Fermi velocity and mean nearest-neighbour distance of crystals of space group P-6m2

This table holds calculated Fermi velocity and mean nearest-neighbour distance for 9 crystals of space group P-6m2. The method is LDA, the program VASP 6.6.1. Unlike the other columns, the mean atomic mass comes from the formula alone.

```
crystal,mean Fermi velocity (×10⁵ m/s),mean nearest-neighbour distance (Å),mean atomic mass (u)
MnBN2,0.8,1.611,23.44
ZnSiN2,5.3,1.794,30.37
TiMoN2,2.8,2.114,42.96
ZrNbN2,4.4,2.204,53.04
AlCu2Sn,10.9,2.461,68.20
OsBC,5.6,1.922,71.02
ZrTiGe2,3.5,2.733,71.09
Au2PdSn,7.0,2.705,154.77
InAu2Sn,10.6,2.785,156.87
```

The mean nearest-neighbour distance is largest for InAu2Sn and smallest for MnBN2, at 2.785 Å and 1.611 Å. As a rule, where the mean nearest-neighbour distance is larger, the mean atomic mass is higher too. Exceptions exist. For ZrNbN2, the mean nearest-neighbour distance is 2.204 Å and the mean atomic mass 53.04 u, for OsBC they are 1.922 Å and 71.02 u, so the mean nearest-neighbour distance of ZrNbN2 is larger while its mean atomic mass is lower. ZrTiGe2 and Au2PdSn have nearly the same mean nearest-neighbour distance, 2.733 Å and 2.705 Å, but clearly different mean atomic masses, 71.09 u and 154.77 u.